14 crystals of space group P3m1 listed. Their volume per atom, elastic constant C44 and bulk modulus were calculated with PET-OMat-S, run in UPET.

| crystal | volume per atom (Å³) | C44 (GPa) | bulk modulus (GPa) |
|---|---|---|---|
| Al6PN5 | 11.884 | 86.8 | 153.4 |
| MnFeNi9Pt | 11.509 | 74.6 | 189.7 |
| AlIn2N3 | 14.201 | 55.2 | 136.2 |
| Ta2W3MoN6 | 12.323 | 41.0 | 263.7 |
| Ga6SbP5 | 22.235 | 35.7 | 66.5 |
| GaIn2AsN2 | 18.326 | 31.6 | 86.8 |
| Zn3BeSeS3 | 19.593 | 30.9 | 68.1 |
| AlFeAsN | 15.788 | 30.4 | 76.8 |
| NiAuPdSn | 18.622 | 24.7 | 98.1 |
| Mg4SiSn3As8 | 27.682 | 14.4 | 42.8 |
| Cd2HgTe2S | 32.974 | 12.7 | 37.8 |
| CoCuSe2 | 20.094 | 7.9 | 57.3 |
| Sr2PH | 29.930 | 6.8 | 24.9 |
| HgPbTeSe | 39.267 | 1.6 | 30.0 |

Trend: higher elastic constant C44, higher bulk modulus. It holds for most rows, not all. Ga6SbP5 is an exception with respect to NiAuPdSn. Its elastic constant C44 is higher (35.7 GPa against 24.7 GPa), but its bulk modulus is lower (66.5 GPa against 98.1 GPa).

For elastic constant C44, Al6PN5 is at the top with 86.8 GPa and HgPbTeSe at the bottom with 1.6 GPa. 3 crystals contain aluminium. Their mean elastic constant C44 is 57.5 GPa. The others average 25.6 GPa.